# Computed maximum atomic spin moment, defect formation energy and gap between filled and empty levels: point defects in crystals that contain hafnium

For 10 point defects in crystals that contain hafnium, the maximum atomic spin moment, defect formation energy and gap between filled and empty levels were calculated with PBE+D3(BJ). The calculations were run in VASP 6.6.1, and the results are collected in the table.

| crystal | crystal structure | defect | max. spin moment of an atom (μB) | defect formation energy (eV) | gap between filled and empty levels (eV) |
|---|---|---|---|---|---|
| ZrHfBr8 | P2 | Br vacancy (site 2 of 4), cell of 29 atoms | 0.438 | 2.928 | 0.59 |
| HfNCl | R-3m | Hf vacancy, cell of 23 atoms | 0.350 | 12.187 | 0.26 |
| HfTiCl8 | P2 | Cl vacancy (site 3 of 4), cell of 29 atoms | 0.777 | 2.294 | 0.05 |
| HfSeS | P3m1 | Hf vacancy (next to 6 Se), cell of 35 atoms | 0.188 | 7.014 | 0.00 |
| HfSnSe3S | P3m1 | Sn-on-Se antisite (site 2 of 3), cell of 24 atoms | 0.007 | 2.566 | 0.00 |
| HfPtS4 | P2/m | Pt vacancy, +1.6% biaxial strain in the (100) plane, cell of 23 atoms | 0.004 | 4.144 | 0.00 |
| ZrHfSe4 | P-3m1 | Zr vacancy, cell of 23 atoms | 0.201 | 7.271 | 0.00 |
| ZrHf2Se3S3 | P3m1 | Hf vacancy (next to 6 Se), cell of 35 atoms | 0.193 | 7.023 | 0.00 |
| Hf2Se3S | P3m1 | Se vacancy (site 6 of 6), cell of 35 atoms | 0.019 | 3.653 | 0.00 |
| ZrHfS4 | P-3m1 | S vacancy (site 4 of 4), cell of 35 atoms | 0.007 | 4.053 | 0.00 |

In general, the maximum atomic spin moment is larger where the gap between filled and empty levels is larger. An exception is found for the Br vacancy in ZrHfBr8 and the Cl vacancy in HfTiCl8: the gap between filled and empty levels of the Br vacancy in ZrHfBr8 is larger (0.59 eV against 0.05 eV), yet its maximum atomic spin moment is smaller (0.438 μB against 0.777 μB).

All defects are taken as neutral. Their energies are given for atoms exchanged with the pure elements.